Results for films that contain chlorine: mean nearest-neighbour distance, band gap, electron affinity and ionisation energy

Each row of the table is one of 11 films that contain chlorine. The columns give the mean nearest-neighbour distance, band gap, electron affinity and ionisation energy. All entries were obtained with PBE in VASP.

| crystal | crystal structure | film | mean nearest-neighbour distance (Å) | band gap (eV) | electron affinity (eV) | ionisation energy (eV) |
|---|---|---|---|---|---|---|
| Mg2PCl(11-20) | P3m1 | 7.9 Å | 2.4817 | 1.52 | 3.473 | 4.992 |
| AlCuNCl(11-20) | P3m1 | 6.5 Å | 1.9576 | 1.45 | 3.783 | 5.234 |
| GaCuPCl(11-20) | R3m | 3.9 Å | 2.2133 | 2.23 | 3.417 | 5.650 |
| AgCl(110) | rock salt | 11.9 Å | 2.7008 | 1.07 | 4.659 | 5.731 |
| CsCl(001) | rock salt | 10.6 Å | 3.5051 | 4.60 | 1.162 | 5.766 |
| Ag2BrCl(11-20) | R-3m | 8.1 Å | 2.6498 | 1.15 | 4.628 | 5.779 |
| KNaCl2(11-20) | R-3m | 10.6 Å | 2.8547 | 4.29 | 1.652 | 5.941 |
| K4NaCl5(11-20) | R-3m | 4.4 Å | 2.8984 | 4.53 | 1.576 | 6.102 |
| CsTl2Cl3(001) | – | 11 Å, Tl at the surface | 3.2685 | 3.39 | 2.785 | 6.179 |
| K2NaCl3(110) | I4/mmm | 12.4 Å | 2.9329 | 4.82 | 1.426 | 6.241 |
| Li4BrCl3(10-10) | – | 14 Å, Br at the surface | 2.3761 | 4.83 | 1.987 | 6.818 |

The band gap and the electron affinity tend to move in opposite directions. This holds for most entries. Li4BrCl3(10-10) does not fit this pattern when set beside CsCl(001). Its band gap is larger, 4.83 eV against 4.60 eV. Its electron affinity is larger, 1.987 eV against 1.162 eV.